For 11 films that contain germanium I calculated the ionisation energy, electron affinity and minimum direct gap with r2SCAN, using the unnamed code, and collected the results below. The crystal structures were relaxed with PBE beforehand.

```json
[
  {"crystal": "GeO2(110)", "crystal structure": "rutile", "film": "9.5 Å", "ionisation energy (eV)": 8.0, "electron affinity (eV)": 6.35, "minimum direct gap (eV)": 1.70},
  {"crystal": "MgGeO3(001)", "crystal structure": "C2/m", "film": "17.2 Å", "ionisation energy (eV)": 6.6, "electron affinity (eV)": 4.63, "minimum direct gap (eV)": 1.96},
  {"crystal": "Ge3C(11-20)", "crystal structure": "P-6m2", "film": "7.3 Å", "ionisation energy (eV)": 4.6, "electron affinity (eV)": 4.40, "minimum direct gap (eV)": 0.37},
  {"crystal": "AuGe2SbTe5(11-20)", "crystal structure": "P3m1", "film": "8.6 Å", "ionisation energy (eV)": 4.8, "electron affinity (eV)": 4.37, "minimum direct gap (eV)": 0.51},
  {"crystal": "Sc2GeTe3Se(100)", "crystal structure": "Imm2", "film": "11.6 Å", "ionisation energy (eV)": 4.9, "electron affinity (eV)": 4.15, "minimum direct gap (eV)": 0.94},
  {"crystal": "Ge3Sn(11-20)", "crystal structure": "R3m", "film": "12.7 Å, H-capped", "ionisation energy (eV)": 4.5, "electron affinity (eV)": 4.05, "minimum direct gap (eV)": 0.47},
  {"crystal": "Ge4Sn(100)", "crystal structure": "C2/m", "film": "12.1 Å, H-capped", "ionisation energy (eV)": 4.6, "electron affinity (eV)": 3.99, "minimum direct gap (eV)": 0.69},
  {"crystal": "GeSn(11-20)", "crystal structure": "R-3m", "film": "6.6 Å, H-capped", "ionisation energy (eV)": 4.9, "electron affinity (eV)": 3.89, "minimum direct gap (eV)": 1.00},
  {"crystal": "Ge2BiSbTe5(010)", "crystal structure": "Cm", "film": "6.2 Å", "ionisation energy (eV)": 4.7, "electron affinity (eV)": 3.76, "minimum direct gap (eV)": 0.96},
  {"crystal": "K2Au2GeSe4(001)", "crystal structure": "Fddd", "film": "11.8 Å", "ionisation energy (eV)": 5.2, "electron affinity (eV)": 3.31, "minimum direct gap (eV)": 1.99},
  {"crystal": "Si2GeSn(11-20)", "crystal structure": "P3m1", "film": "8.2 Å, H-capped", "ionisation energy (eV)": 4.8, "electron affinity (eV)": 3.28, "minimum direct gap (eV)": 1.72}
]
```

Of all the crystals here, Ge3C(11-20) has the smallest minimum direct gap, 0.37 eV, and K2Au2GeSe4(001) the largest, 1.99 eV. Ionisation energy and minimum direct gap tend to move together here. The crystals with a higher ionisation energy mostly show a larger minimum direct gap.

GeO2(110) and K2Au2GeSe4(001) go against this. GeO2(110) has the higher ionisation energy of the two (8.0 eV against 5.2 eV), yet its minimum direct gap is smaller: 1.70 eV against 1.99 eV. Sc2GeTe3Se(100) and Si2GeSn(11-20) are another exception: Sc2GeTe3Se(100) has the higher ionisation energy (4.9 eV against 4.8 eV), yet its minimum direct gap is smaller (0.94 eV against 1.72 eV).